## Computed Debye temperature, formation energy and Poisson's ratio for a set of crystals of space group P2/m that contain sulfur

We report the Debye temperature, formation energy and Poisson's ratio of 6 crystals of space group P2/m that contain sulfur, calculated at the PBEsol level with the unnamed plane-wave code.

```
crystal    elastic Debye temperature (K)  formation energy (eV/atom)  Poisson's ratio
Pb4Te2SeS                         198.44                     −0.4483             0.26
Pb2SeS                            217.68                     −0.5474             0.27
Cd4Te2SeS                         223.38                     −0.3564             0.32
Sn4Te2SeS                         242.35                     −0.3618             0.25
Zn4Te2SeS                         274.14                     −0.2863             0.31
Ge4Te2SeS                         323.96                     −0.1543             0.20
```

Across the table, the formation energy spans from −0.5474 eV/atom in Pb2SeS up to −0.1543 eV/atom in Ge4Te2SeS. On the whole, the data show a positive tendency, with a higher Debye temperature mostly found alongside a higher formation energy. Pb4Te2SeS and Pb2SeS run counter to this tendency. The formation energy of Pb4Te2SeS (−0.4483 eV/atom) exceeds that of Pb2SeS (−0.5474 eV/atom), whereas the Debye temperature of Pb4Te2SeS (198.44 K) is lower than that of Pb2SeS (217.68 K). A monotonic decrease in the formation energy is found for Ge4Te2SeS −0.1543 eV/atom, Sn4Te2SeS −0.3618 eV/atom, Pb4Te2SeS −0.4483 eV/atom, whose members differ by one element from the same group.